**Lattice parameter a and effective electron mass across crystals of space group P-42m that contain arsenic**

For 9 crystals of space group P-42m that contain arsenic, I give the lattice parameter a and effective electron mass below. These are calculated values, obtained with r2SCAN as implemented in VASP.

| crystal | a (Å) | electron mass (mₑ) |
|---|---|---|
| Ga4SbAsP2 | 5.671 | 0.09 |
| Al4SbAsP2 | 5.696 | 0.24 |
| Ga4SbAs2P | 5.734 | 0.06 |
| Al4SbAs2P | 5.753 | 0.22 |
| Ga4Sb2AsP | 5.841 | 0.04 |
| AlGaIn2As4 | 5.875 | 0.05 |
| Mg3Zn3As4 | 6.030 | 0.18 |
| Al4Bi2SbAs | 6.132 | 0.06 |
| Mg5CdAs4 | 6.168 | 0.10 |

The largest lattice parameter a in the table belongs to Mg5CdAs4, at 6.168 Å, and the smallest to Ga4SbAsP2, at 5.671 Å. Across this table, knowing the lattice parameter a says little about the effective electron mass. Ga4SbAs2P and Al4SbAs2P have nearly the same lattice parameter a (5.734 Å and 5.753 Å), but clearly different effective electron masses: 0.06 mₑ and 0.22 mₑ.